The table lists the density and volume per atom of 10 elemental crystals, calculated with PBE+D3(BJ) in GPAW 26.7.0.

| crystal | structure | density (g/cm³) | volume per atom (Å³) |
|---|---|---|---|
| Li | bcc | 0.62 | 18.4 |
| C | P4/mmm | 1.48 | 13.5 |
| Mg | hcp | 1.84 | 21.9 |
| Al | fcc | 2.83 | 15.8 |
| Ge | diamond | 5.18 | 23.3 |
| Se | P3_121 | 5.33 | 24.6 |
| I | Fmmm | 5.58 | 37.8 |
| V | bcc | 6.54 | 12.9 |
| Zr | hcp | 6.77 | 22.4 |
| Fe | bcc | 8.32 | 11.2 |

The volume per atom and the density show no evident connection here. The density follows from two quantities: the mean atomic mass in u and the volume per atom in Å³. Their ratio, multiplied by 1.6605, is the density in g/cm³. Fe shows the highest density of the set, 8.32 g/cm³, and Li the lowest, 0.62 g/cm³.